Here we look at 10 crystals that contain titanium. Their Fermi velocity and density were calculated with PBEsol, using GPAW, and are collected in the table.

```json
[
  {"crystal": "Ti2CN (P4/mmm)", "mean Fermi velocity (×10⁵ m/s)": 6.119, "density (g/cm³)": 5.26},
  {"crystal": "Ti2Co (antifluorite)", "mean Fermi velocity (×10⁵ m/s)": 2.852, "density (g/cm³)": 5.48},
  {"crystal": "TiMoCN (R3m)", "mean Fermi velocity (×10⁵ m/s)": 5.311, "density (g/cm³)": 7.19},
  {"crystal": "TiVFe2 (P4/mmm)", "mean Fermi velocity (×10⁵ m/s)": 2.481, "density (g/cm³)": 7.28},
  {"crystal": "TiNbRu2 (Heusler)", "mean Fermi velocity (×10⁵ m/s)": 3.410, "density (g/cm³)": 9.61},
  {"crystal": "Ti2CuPt (P4/mmm)", "mean Fermi velocity (×10⁵ m/s)": 2.803, "density (g/cm³)": 10.03},
  {"crystal": "TiAgRu2 (P4/mmm)", "mean Fermi velocity (×10⁵ m/s)": 3.080, "density (g/cm³)": 10.08},
  {"crystal": "Ti2MnIr (P4/mmm)", "mean Fermi velocity (×10⁵ m/s)": 3.744, "density (g/cm³)": 10.48},
  {"crystal": "TiPt (Pmma)", "mean Fermi velocity (×10⁵ m/s)": 3.414, "density (g/cm³)": 13.33},
  {"crystal": "TiTaW2 (P4/mmm)", "mean Fermi velocity (×10⁵ m/s)": 4.901, "density (g/cm³)": 15.40}
]
```

The highest density in the table is that of TiTaW2, at 15.40 g/cm³. At the other end stands Ti2CN, with 5.26 g/cm³. Knowing the density of a crystal here tells us little about its Fermi velocity.